# Formation energy and maximum atomic spin moment across a set of crystals that contain ruthenium

This table covers 7 crystals that contain ruthenium. For each crystal it gives formation energy and maximum atomic spin moment. The values come from PBEsol calculations run in GPAW 26.7.0.

| crystal | formation energy (eV/atom) | max. spin moment of an atom (μB) |
|---|---|---|
| BaSrZrRuO6 (F-43m) | -2.633 | 1.381 |
| TiRuO4 (P2_1/c) | -1.888 | 0.343 |
| BaRu2PbO6 (P4_2/mcm) | -1.408 | 1.025 |
| MnAl2Pt4Ru (R-3m) | -0.421 | 3.474 |
| Ni2Pt2RhRu (C2) | 0.034 | 0.370 |
| CoRu2 (fluorite) | 0.771 | 1.008 |
| Cu2Ru (antifluorite) | 0.989 | 1.327 |

The maximum atomic spin moment is largest for MnAl2Pt4Ru (3.474 μB) and smallest for TiRuO4 (0.343 μB). Knowing the formation energy of a crystal in this table says little about its maximum atomic spin moment.